For 9 crystals of three elements, the mean nearest-neighbour distance and maximum zone-centre phonon frequency without LO shift were calculated with PBE, using VASP, and are given in the following table.

```
crystal	mean nearest-neighbour distance (Å)	max. phonon at Γ, no LO shift (cm⁻¹)
InAgO (half-Heusler)	2.56	109.5
Mg5Te3Se2 (C2/m)	2.80	221.1
HfTiS4 (Pc)	2.45	393.7
TiSnO4 (Pnc2)	1.93	751.9
ZrNbN2 (P-6m2)	2.24	626.4
LuSbO4 (P2_12_12)	2.03	682.1
Sc5InN6 (R32)	2.16	612.7
Li2CuO2 (Immm)	1.96	598.2
K2HfCl6 (Fm-3m)	2.71	326.7
```

The maximum zone-centre phonon frequency without LO shift and the mean nearest-neighbour distance tend to move in opposite directions across the table. A counterexample is provided by ZrNbN2 and Li2CuO2. The maximum zone-centre phonon frequency without LO shift is 626.4 cm⁻¹ for ZrNbN2 and 598.2 cm⁻¹ for Li2CuO2, so that of ZrNbN2 is higher. The mean nearest-neighbour distance is 2.24 Å for ZrNbN2 and 1.96 Å for Li2CuO2, so that of ZrNbN2 is larger. With respect to the mean nearest-neighbour distance, the extremes are Mg5Te3Se2 at 2.80 Å and TiSnO4 at 1.93 Å.